The table lists the volume per atom, density and formation energy of 14 crystals that contain tungsten, calculated with PBE in the unnamed plane-wave code. The mean atomic mass is not a calculated result but follows from the formula.

| crystal | volume per atom (Å³) | density (g/cm³) | formation energy (eV/atom) | mean atomic mass (u) |
|---|---|---|---|---|
| WS3 (Cmce) | 28.7 | 4.051 | -0.35 | 70 |
| Ti2NbRu4W (Pmmm) | 15.0 | 10.735 | -0.37 | 97 |
| HfW2N3 (I4/mmm) | 11.0 | 14.797 | -0.37 | 98 |
| NbCr2WN2 (P4/nmm) | 11.0 | 10.293 | -0.45 | 68 |
| WMoS6 (P4/mmm) | 25.7 | 3.817 | -0.02 | 59 |
| HfTi2WO8 (Cmm2) | 11.5 | 7.063 | -2.79 | 49 |
| WP (Pnma) | 14.7 | 12.133 | -0.39 | 107 |
| NbCrW2AsP (Pm) | 15.3 | 11.168 | -0.15 | 103 |
| Al2W3MoN6 (Cm) | 9.9 | 11.021 | -0.45 | 65 |
| W3MoO12 (Im-3m) | 14.0 | 6.232 | -2.06 | 52 |
| ZrW2N3 (I4/mmm) | 10.8 | 12.802 | -0.39 | 83 |
| Li6WSiSe8 (P-42m) | 30.5 | 3.017 | -0.84 | 55 |
| Li6WSiO8 (P-42m) | 19.1 | 2.072 | -2.01 | 24 |
| MgZn2WO6 (I4/m) | 11.2 | 6.423 | -1.72 | 43 |

At 14.797 g/cm³, the density of HfW2N3 is the highest in the set. That of Li6WSiO8, 2.072 g/cm³, is the lowest. Crystals with a higher density tend to have a higher mean atomic mass. The tendency does not hold for HfTi2WO8 and WS3. The density of HfTi2WO8 is higher, 7.063 g/cm³ against 4.051 g/cm³, but its mean atomic mass, 49 u, is lower than that of WS3, 70 u. WS3 is less dense than HfTi2WO8 because its atoms occupy more room (28.7 Å³ against 11.5 Å³). This outweighs its heavier atoms. One more deviation occurs between MgZn2WO6 and WMoS6. Despite the higher density of MgZn2WO6 (6.423 g/cm³, compared with 3.817 g/cm³ for WMoS6), its mean atomic mass is lower: 43 u against 59 u. The lower density of WMoS6 compared with MgZn2WO6, despite its heavier atoms, follows from the larger volume per atom: 25.7 Å³ for WMoS6 and 11.2 Å³ for MgZn2WO6. Although NbCrW2AsP and Al2W3MoN6 differ little in density, with 11.168 g/cm³ and 11.021 g/cm³, the mean atomic mass is 103 u for NbCrW2AsP and 65 u for Al2W3MoN6.